Debye temperature, Poisson's ratio and formation energy in crystals of space group Pm-3m that contain tellurium

The table lists the Debye temperature, Poisson's ratio and formation energy of 8 crystals of space group Pm-3m that contain tellurium, calculated with PBEsol in GPAW.

| crystal | elastic Debye temperature (K) | Poisson's ratio | formation energy (eV/atom) |
|---|---|---|---|
| Ge4Te3S | 313 | 0.1942 | −0.078 |
| Ge4TeS3 | 373 | 0.2012 | −0.157 |
| Ca4TeSe3 | 307 | 0.2330 | −1.905 |
| Ca4Te3Se | 266 | 0.2399 | −1.712 |
| Ca3SnTe4 | 231 | 0.2578 | −1.286 |
| Zn3SnTe4 | 236 | 0.2811 | −0.163 |
| Zn3PbTe4 | 213 | 0.2975 | −0.115 |
| Cd3PbTe4 | 194 | 0.3014 | −0.256 |

In general, the Debye temperature decreases as the Poisson's ratio increases, though not in every case. Ge4TeS3 and Ge4Te3S go against this. Ge4TeS3 has the higher Poisson's ratio (0.2012 against 0.1942), yet its Debye temperature, 373 K, is higher than that of Ge4Te3S, 313 K. At 0.3014, the Poisson's ratio of Cd3PbTe4 is the highest in the table. At 0.1942, that of Ge4Te3S is the lowest.